### Computed outward shift of the neighbours, maximum gap near the Fermi level, defect formation energy and maximum shift of a host atom for point defects in crystals that contain silicon

For 10 point defects in crystals that contain silicon, the outward shift of the neighbours, maximum gap near the Fermi level, defect formation energy and maximum shift of a host atom were calculated with PBEsol using GPAW, and the results are collected below.

```
crystal	crystal structure	defect	mean outward shift of neighbours (Å)	max. gap near the Fermi level (eV)	defect formation energy (eV)	max. shift of a host atom (Å)
Si7Ge3	Imm2	Si-on-Ge antisite (site 1 of 2), cell of 30 atoms	-0.04	0.514	0.01	0.0
SiGe	R3m	Si-on-Ge antisite (site 3 of 5), cell of 30 atoms	-0.04	0.457	0.03	0.0
SiGe4	C2/m	Si-on-Ge antisite (site 3 of 4), cell of 30 atoms	-0.04	0.342	0.06	0.0
Si3Ge7	R3m	Ge-on-Si antisite (site 2 of 3), cell of 30 atoms	0.04	0.330	-0.06	0.0
SiGe5N8	Pm	Si-on-Ge antisite (site 2 of 5), cell of 28 atoms	-0.08	2.401	-2.39	0.1
Ge2SiN4	Imma	N vacancy (next to 2 Ge and 2 Si), cell of 27 atoms	0.01	1.255	3.14	0.1
SiGeSn2C4	P-4m2	Sn-on-Si antisite, cell of 32 atoms	0.19	1.260	1.83	0.2
Si3Ge3N8	P31c	N vacancy (next to 1 Ge and 2 Si), cell of 27 atoms	-0.08	1.408	4.45	0.2
SiC	P6_3mc	C-on-Si antisite (site 1 of 3), cell of 48 atoms	-0.20	1.381	3.26	0.2
Zr3SiO8	Cmmm	O vacancy (next to 3 Zr), cell of 23 atoms	-0.05	1.301	6.30	0.3
```

The outward shift of the neighbours is largest for the Sn-on-Si antisite in SiGeSn2C4, at 0.19 Å, and smallest for the C-on-Si antisite in SiC, at -0.20 Å. Crystals with a larger maximum gap near the Fermi level tend to have a smaller outward shift of the neighbours. Compared with the Si-on-Ge antisite in SiGe4, the Sn-on-Si antisite in SiGeSn2C4 has a larger maximum gap near the Fermi level (1.260 eV versus 0.342 eV) and yet a larger outward shift of the neighbours (0.19 Å versus -0.04 Å). The N vacancy in Ge2SiN4 and the Si-on-Ge antisite in SiGe likewise deviate from the trend. With 1.255 eV, the maximum gap near the Fermi level of the N vacancy in Ge2SiN4 is larger than the 0.457 eV of the Si-on-Ge antisite in SiGe, but the outward shift of the neighbours of the N vacancy in Ge2SiN4 is larger: 0.01 Å against -0.04 Å. The N vacancy in Ge2SiN4 and the Sn-on-Si antisite in SiGeSn2C4 nearly match in maximum gap near the Fermi level (1.255 eV, 1.260 eV) but not in outward shift of the neighbours (0.01 Å, 0.19 Å).

Defect energies are for neutral defects, with atoms exchanged with the pure elements.